# Densities of states near the Fermi level for crystals that contain strontium

For 10 crystals that contain strontium I ran r2SCAN calculations in VASP. The table shows the resulting densities of states near the Fermi level. All geometries had been relaxed with PBEsol before I ran these calculations. The mean atomic mass in the table is taken from the formula and is not a calculation result. Keep in mind that these calculations say nothing about whether every crystal here can be made. Some are only hypothetical.

\begin{tabular}{lrr}
\hline
crystal & mean atomic mass (u) & DOS within 0.2 eV of the Fermi level (states/eV per atom) \\
\hline
SrAl2Si2 (P-3m1) & 40 & 0.1 \\
Sr2NiMoSe6 (Fm-3m) & 80 & 0.5 \\
SrLaCd4 (F-43m) & 113 & 0.5 \\
Sr2ScReO6 (Fm-3m) & 50 & 0.3 \\
Sr2TiMoO6 (P4/mmm) & 42 & 0.2 \\
Sr2MnBiO6 (Fm-3m) & 54 & 0.1 \\
SrRu2P2 (I4/mmm) & 70 & 0.3 \\
Sr2AuC (Cmcm) & 96 & 0.6 \\
NaSr2OsS6 (Fm-3m) & 58 & 0.9 \\
SrMoO3 (cubic perovskite) & 46 & 0.3 \\
\hline
\end{tabular}

I see a tendency for a higher mean atomic mass to come with a higher density of states near the Fermi level, with a few entries that don't follow it. One case that doesn't fit is SrLaCd4 compared with NaSr2OsS6. The mean atomic mass of SrLaCd4 is 113 u and that of NaSr2OsS6 is 58 u, but the density of states near the Fermi level of SrLaCd4 (0.5 states/eV per atom) is lower than the 0.9 states/eV per atom of NaSr2OsS6.